# Computed values of volume per atom and band gap for crystals that contain bismuth

The table below lists the volume per atom and band gap of 12 crystals that contain bismuth, all of which I calculated with r2SCAN+D3(BJ)-ATM in the unnamed plane-wave code.

\begin{tabular}{lrrr}
\hline
crystal & structure & volume per atom (Å³) & band gap (eV) \\
\hline
MgGeBi2 & I-42d & 33.895 & 0.0 \\
In4Bi3Sb & P-43m & 37.193 & 0.0 \\
Bi3Te2Se & P-3m1 & 33.361 & 0.0 \\
Bi4Se3O3 & C2 & 23.829 & 1.0 \\
KBa4Bi3O & I4/mcm & 37.678 & 1.1 \\
Ca4Bi2O & I4/mmm & 26.040 & 1.2 \\
LaBiO4 & C2/c & 14.749 & 1.5 \\
Ba2TaBiO6 & R-3 & 15.671 & 2.9 \\
CdBiBrO2 & P2\_1/m & 19.910 & 3.1 \\
LaAl2BiO6 & R32 & 10.765 & 3.2 \\
Cd2Bi2BrClO4 & Pm & 19.351 & 3.3 \\
CdBiClO2 & P2\_1/m & 18.692 & 3.5 \\
\hline
\end{tabular}

I split the table into the 9 crystals that contain oxygen and the rest. The first group has a mean band gap of 2.3 eV, the second one of 0.0 eV. As far as I can see, the volume per atom tends to be smaller where the band gap is larger, with some exceptions. An example that breaks the pattern is KBa4Bi3O compared with Bi3Te2Se. Its band gap (1.1 eV) is larger than that of Bi3Te2Se (0.0 eV), and still its volume per atom (37.678 Å³) is larger than the 33.361 Å³ of Bi3Te2Se. I should point out that these calculations cannot tell whether every one of these crystals can be made. Some of them exist only on paper.